Listed below are 6 crystals that contain titanium with their Young's modulus, density of states near the Fermi level, volume per atom and elastic constant C33. These are calculated values, obtained with rVV10 in the unnamed code.

```
crystal             Young's modulus (GPa)  DOS within 0.2 eV of the Fermi level (states/eV per atom)  volume per atom (Å³)  C33 (GPa)
Ba2TiRuO6 (P4/mmm)                    238                                                       0.37                  13.2     289.67
TiInP2 (P4/mmm)                       124                                                       0.58                  19.2     146.85
TiNbSe (P4/nmm)                        99                                                       0.65                  19.2      62.19
Ti2Se2C (I4/mmm)                       80                                                       0.57                  19.8      32.19
Ti2Te2C (I4/mmm)                       67                                                       0.93                  23.0      36.27
HfTi2Se6 (P-31m)                       57                                                       0.27                  23.6      43.27
```

Crystals with a higher Young's modulus tend, on the whole, to have a higher elastic constant C33 as well. An exception can be seen in Ti2Se2C, whose Young's modulus (80 GPa) is higher than that of HfTi2Se6 (57 GPa), while its elastic constant C33 (32.19 GPa) is lower than that of HfTi2Se6 (43.27 GPa). Of the crystals in the table, Ba2TiRuO6 has the highest elastic constant C33, at 289.67 GPa, and Ti2Se2C has the lowest elastic constant C33, at 32.19 GPa. The mean elastic constant C33 is 45.88 GPa for the 3 crystals that contain selenium, against 157.60 GPa for the rest.